### Data set of distance to the site's neighbours and change in volume per atom for point defects in crystals that contain aluminium

Here you will find calculated values of the distance to the site's neighbours and change in volume per atom for 15 point defects in crystals that contain aluminium. The calculations were done with PBEsol in VASP.

```
crystal   crystal structure                                           defect  mean distance to neighbours (Å)  change in volume (%)
Al2Pt          antifluorite                       Co-doped, cell of 24 atoms                           2.4287                 -1.73
AlCo                WC type                       Fe-doped, cell of 36 atoms                           2.5757                  0.08
Sc2AlN3               P-3m1                        C-doped, cell of 24 atoms                           2.1706                  1.10
V3Al3N8                  R3                                          6.25% C                           1.8321                  0.04
AlRu                 P4/mmm  6.25% Ga, +3% biaxial strain in the (001) plane                           2.7840                 -0.08
MgAlInO4                R3m                       Au-doped, cell of 28 atoms                           2.1892                  2.70
Nb2AlCu                Pmmm    25% Zn, +1% biaxial strain in the (001) plane                           2.8189                  0.97
InAlN2                 P3m1                                         16.7% Cd                           2.2014                 -0.30
AlMoB                  Cmcm                       Zn-doped, cell of 30 atoms                           2.3195                 -0.18
AlRu2Mo             Heusler                       Re-doped, cell of 32 atoms                           2.6187                 -0.10
AlCu                   C2/m                                         6.67% Zn                           2.6094                  0.91
MgAl2Cu                Cmcm                                           25% Au                           2.6684                  2.58
AlGaO3                  R3c                                           25% Ge                           2.0692                  4.39
AlSb            zinc blende                       Cd-doped, cell of 54 atoms                           2.7519                  0.42
AlNi                   R-3m                       Zn-doped, cell of 32 atoms                           2.5883                 -0.29
```

Of all crystals in the table, Nb2AlCu with 25% Zn has the largest distance to the site's neighbours (2.8189 Å) and V3Al3N8 with 6.25% C the smallest (1.8321 Å). Knowing the distance to the site's neighbours of a crystal in this set does not tell you much about its change in volume per atom. For the 3 crystals in the table that contain nitrogen, the distance to the site's neighbours averages 2.0680 Å, while the remaining crystals average 2.5352 Å. With a distance to the site's neighbours of 2.1892 Å for Au-doped MgAlInO4 and 2.2014 Å for InAlN2 with 16.7% Cd, the two are close in this respect. Their change in volume per atom, however, differs clearly, at 2.70 % against -0.30 %.